### Calculated mean nearest-neighbour distance and effective electron mass for single layers

The table holds calculated mean nearest-neighbour distance and effective electron mass for 6 single layers. All runs used LDA in SIESTA 5.4.2.

| crystal | mean nearest-neighbour distance (Å) | electron mass (mₑ) |
|---|---|---|
| PbBrF | 2.70 | 0.418 |
| ZrPtSe2S2 | 2.46 | 0.392 |
| AlSe | 2.45 | 0.346 |
| SiS2 | 2.30 | 0.252 |
| In2SeS | 2.58 | 0.197 |
| BiSbSe3 | 2.86 | 0.110 |

BiSbSe3 has the largest mean nearest-neighbour distance here (2.86 Å), while SiS2 has the smallest (2.30 Å). There is no evident trend connecting the mean nearest-neighbour distance with the effective electron mass in these data.